The table lists the Fermi velocity and density of states near the Fermi level of 9 crystals of three elements, calculated with vdW-DF2 in SIESTA 5.4.2. All structures were first relaxed with PBE, a method other than the one used here.

```
crystal     structure  mean Fermi velocity (×10⁵ m/s)  DOS within 0.2 eV of the Fermi level (states/eV per atom)
VRuSi    half-Heusler                            2.28                                                        1.5
VNiSi    half-Heusler                            1.23                                                        1.3
VPtSi    half-Heusler                            1.57                                                        0.8
TaAl2Ni         I-4m2                            3.20                                                        0.8
Mn2CdNi        P4/mmm                            3.54                                                        0.8
Mn2NiAu        P4/mmm                            4.16                                                        0.7
Mn2NiAg        P4/mmm                            3.54                                                        0.7
Ti2CN            R-3m                            5.66                                                        0.4
HfTaN2          P-6m2                            4.69                                                        0.3
```

The highest density of states near the Fermi level in the table belongs to VRuSi, at 1.5 states/eV per atom, and the lowest density of states near the Fermi level to HfTaN2, at 0.3 states/eV per atom. On the whole, the density of states near the Fermi level and the Fermi velocity move in opposite directions, with a higher density of states near the Fermi level mostly matching a lower Fermi velocity.

A departure from this pattern appears for VRuSi and VNiSi. The density of states near the Fermi level is higher for VRuSi (1.5 states/eV per atom) than for VNiSi (1.3 states/eV per atom), yet the Fermi velocity is higher for VRuSi (2.28 ×10⁵ m/s) than for VNiSi (1.23 ×10⁵ m/s). A mean density of states near the Fermi level of 1.2 states/eV per atom is found for the 3 crystals that contain vanadium, while the other crystals average 0.6 states/eV per atom.